### Calculated elastic constant C11 and lattice parameter a for crystals of the CsCl type

This table holds calculated values of the elastic constant C11 and lattice parameter a for 15 crystals of the CsCl type. The calculations were done in UPET at the PET-OMAD-S level.

| crystal | C11 (GPa) | a (Å) |
|---|---|---|
| BePd | 239.0 | 2.7983 |
| TiNi | 178.1 | 2.9700 |
| TiCu | 131.3 | 3.0358 |
| MgPd | 91.1 | 3.1438 |
| ScCu | 126.0 | 3.2094 |
| HfOs | 377.6 | 3.2241 |
| ZrOs | 348.7 | 3.2479 |
| YRh | 142.4 | 3.3798 |
| LuZn | 105.1 | 3.4256 |
| CaPd | 72.6 | 3.4672 |
| LiPb | 50.5 | 3.5089 |
| YAu | 129.0 | 3.5474 |
| MgTl | 53.0 | 3.6104 |
| CsAu | 23.4 | 4.1589 |
| CsI | 25.1 | 4.5020 |

There is a general tendency for the elastic constant C11 to be lower in crystals whose lattice parameter a is larger. An exception appears with ZrOs and TiCu. The elastic constant C11 of ZrOs is higher (348.7 GPa, against 131.3 GPa for TiCu), even though ZrOs has the larger lattice parameter a (3.2479 Å, against 3.0358 Å). The highest elastic constant C11 in the table belongs to HfOs (377.6 GPa). The lowest elastic constant C11 belongs to CsAu (23.4 GPa). Although ScCu and HfOs share nearly the same lattice parameter a, 3.2094 Å and 3.2241 Å, they differ clearly in elastic constant C11, which is 126.0 GPa for ScCu and 377.6 GPa for HfOs. For BePd 239.0 GPa, MgPd 91.1 GPa, CaPd 72.6 GPa, which differ only in one element from the same group, the elastic constant C11 decreases from each crystal to the next.